# Table of effective hole mass and band gap for crystals that contain cadmium

Each row of the table is one of 12 crystals that contain cadmium. The columns give effective hole mass and band gap, calculated with PBEsol and the program VASP 6.6.1.

\begin{tabular}{lrr}
\hline
crystal & hole mass (mₑ) & band gap (eV) \\
\hline
Mg2Cd3SeS4 (Imm2) & 0.450 & 0.33 \\
ScAlCd4O7 (P6\_3/mmc) & 4.178 & 0.33 \\
Mg2Cd2HgSe5 (R3m) & 0.161 & 0.40 \\
Cd5S4O (I-4m2) & 0.242 & 0.65 \\
Zn3Cd4Te6Se (Cm) & 0.159 & 0.71 \\
Cd7Se2S5 (I-4m2) & 0.249 & 0.78 \\
Mg2ZnCd4Se7 (R3m) & 0.297 & 0.85 \\
Mg2Cd2TeSe3 (P3m1) & 0.397 & 0.89 \\
Mg2ZnCd2Te5 (R3m) & 0.244 & 1.03 \\
MgCdSi2As4 (I-4) & 0.193 & 1.10 \\
Mg2Cd2TeSeS2 (Cmm2) & 0.340 & 1.21 \\
Ti2CdSnO6 (R3) & 2.779 & 1.39 \\
\hline
\end{tabular}

Of all the crystals, ScAlCd4O7 has the largest effective hole mass, with 4.178 mₑ. At the other end stands Zn3Cd4Te6Se, with 0.159 mₑ. Does the effective hole mass follow the band gap? For these crystals, no clear pattern emerges.